**Computed maximum gap near the Fermi level and maximum atomic spin moment: point defects in crystals that contain manganese**

We calculated the maximum gap near the Fermi level and maximum atomic spin moment for 7 point defects in crystals that contain manganese and collected the results in the table below. The method was HSE06, and the program was the unnamed code. As a first step, done beforehand, the crystal structures had been relaxed with r2SCAN.

```
crystal   crystal structure                             defect  max. gap near the Fermi level (eV)  max. spin moment of an atom (μB)
MnCN2                  R-3m         As-doped, cell of 32 atoms                               2.506                             4.460
MnS                   I-4m2         Ga-doped, cell of 32 atoms                               2.472                             4.255
Rb2MnS2                Ibam         Cu-doped, cell of 30 atoms                               1.926                             4.301
MnCdSe2                  Cm   H interstitial, cell of 33 atoms                               1.778                             4.408
K2MnS2                 Ibam                             25% As                               1.415                             4.211
MnIn2O4              spinel          N-doped, cell of 28 atoms                               1.409                             4.136
MgMnTeO6               P312  Te interstitial, cell of 28 atoms                               0.603                             2.554
```

The largest maximum gap near the Fermi level in the table belonged to As-doped MnCN2, with 2.506 eV, and the smallest to the Te interstitial in MgMnTeO6, with 0.603 eV. Next we compared the maximum gap near the Fermi level with the maximum atomic spin moment. Crystals with a larger maximum gap near the Fermi level mostly had a larger maximum atomic spin moment as well, though not in every case. The trend breaks for Ga-doped MnS and the H interstitial in MnCdSe2. Although the maximum gap near the Fermi level of Ga-doped MnS is larger (2.472 eV, compared with 1.778 eV for the H interstitial in MnCdSe2), the maximum atomic spin moment of Ga-doped MnS is smaller (4.255 μB, compared with 4.408 μB).